The following table summarizes the density of states near the Fermi level and density of 11 crystals that contain boron, as calculated with the unnamed plane-wave code at the PBEsol level. Unlike the other columns, the mean atomic mass is determined by the composition alone and was not calculated.

```
crystal	structure	mean atomic mass (u)	DOS within 0.2 eV of the Fermi level (states/eV per atom)	density (g/cm³)
AlBP2	C2/m	24.9	0.09	2.669
Li2YB2C	I4/mmm	22.7	0.31	3.014
Al2CoB6	R-3m	19.8	0.38	4.036
InBP2	P-3m1	46.9	0.34	4.768
GeB	Iba2	41.7	0.14	5.370
Zn3BN3	P4/mmm	35.6	0.07	5.767
TiNi2B	Heusler	44.0	0.72	7.123
FeCoB2	I-4m2	34.1	0.56	7.354
HfNbB4	P6/mmm	52.4	0.23	9.267
TaB2	P6/mmm	67.5	0.32	12.418
LuOs3B2	P6/mmm	127.9	0.49	16.398
```

Among the crystals considered, LuOs3B2 has the highest density, at 16.398 g/cm³, while the lowest density, 2.669 g/cm³, is obtained for AlBP2. A higher mean atomic mass is generally accompanied by a higher density, although the trend is not strict. A deviation is observed for InBP2 compared with FeCoB2. Its mean atomic mass is higher (46.9 u against 34.1 u), but its density (4.768 g/cm³) is lower than that of FeCoB2 (7.354 g/cm³). Despite its heavier atoms, InBP2 is less dense than FeCoB2 because its atoms take up more room, with a volume per atom of 16.33 Å³ against 7.70 Å³. As the density is the mean atomic mass divided by the volume per atom, this fully accounts for the result. Likewise, AlBP2 has a higher mean atomic mass than Al2CoB6 (24.9 u and 19.8 u, respectively), yet the density of AlBP2 is lower (2.669 g/cm³ compared with 4.036 g/cm³). For AlBP2, a higher mean atomic mass is found than for Al2CoB6, yet its density is lower. The reason is the volume per atom, which amounts to 15.51 Å³ for AlBP2 and 8.13 Å³ for Al2CoB6. Because the density is the ratio of mean atomic mass to volume per atom, the larger volume of AlBP2 accounts for the difference.